## Values of density of states near the Fermi level, surface energy and work function calculated for films that contain silicon

Calculations with PBEsol, carried out in GPAW, provided the density of states near the Fermi level, surface energy and work function of the 15 films that contain silicon given in the table.

| crystal | crystal structure | film | DOS within 0.2 eV of the Fermi level (states/eV per atom) | surface energy (J/m²) | work function (eV) |
|---|---|---|---|---|---|
| Si3C(11-20) | R3m | 4.9 Å | 0.4 | 1.2 | 5.10 |
| PtIrSiGe(100) | Pmn2_1 | 3.6 Å | 0.5 | 1.4 | 4.75 |
| W3Si5Ge(100) | Fmm2 | 4.6 Å | 0.7 | 2.4 | 4.65 |
| SiGeC(11-20) | P3m1 | 8.2 Å | 0.3 | 1.1 | 4.58 |
| Si3GeC2(100) | I-4m2 | 8.1 Å | 0.2 | 1.3 | 4.56 |
| ScCo2Si2(100) | I4/mmm | 7.5 Å | 0.7 | 2.6 | 4.53 |
| WSiGe(100) | C2/m | 8.3 Å | 0.5 | 2.2 | 4.52 |
| TiSi(110) | rock salt | 7.1 Å | 0.9 | 2.2 | 4.50 |
| YRu2Si2(100) | I4/mmm | 4.1 Å | 1.0 | 2.4 | 4.41 |
| HfVNiSi2(100) | I-4m2 | 5.6 Å | 1.0 | 2.2 | 4.27 |
| W3Si4Ge2(001) | C2/m | 13.5 Å | 0.5 | 2.9 | 4.17 |
| Nb2MoSi6(001) | C222 | 19.6 Å | 0.5 | 2.4 | 3.96 |
| ScVSi4(110) | F222 | 6.2 Å | 0.7 | 2.0 | 3.96 |
| SrAl2Si2(10-11) | P-3m1 | 9.7 Å | 0.1 | 0.7 | 3.61 |
| YAlSi(100) | Cmcm | 6.0 Å | 0.5 | 1.4 | 3.49 |

In general, a higher density of states near the Fermi level is accompanied by a higher surface energy. Counter to this tendency, the surface energy of TiSi(110) (2.2 J/m²) is lower than that of W3Si4Ge2(001) (2.9 J/m²), even though the density of states near the Fermi level of TiSi(110) is higher (0.9 states/eV per atom vs 0.5 states/eV per atom). Another deviation is observed for ScVSi4(110) and Nb2MoSi6(001). The higher density of states near the Fermi level is obtained for ScVSi4(110) (0.7 states/eV per atom, against 0.5 states/eV per atom for Nb2MoSi6(001)), but the surface energy of ScVSi4(110), 2.0 J/m², is lower than the value of 2.4 J/m² obtained for Nb2MoSi6(001). Of the crystals listed, W3Si4Ge2(001) has the highest surface energy (2.9 J/m²) and SrAl2Si2(10-11) the lowest surface energy (0.7 J/m²). A mean surface energy of 1.2 J/m² is obtained for the 3 crystals that contain carbon, compared with 2.1 J/m² for the rest.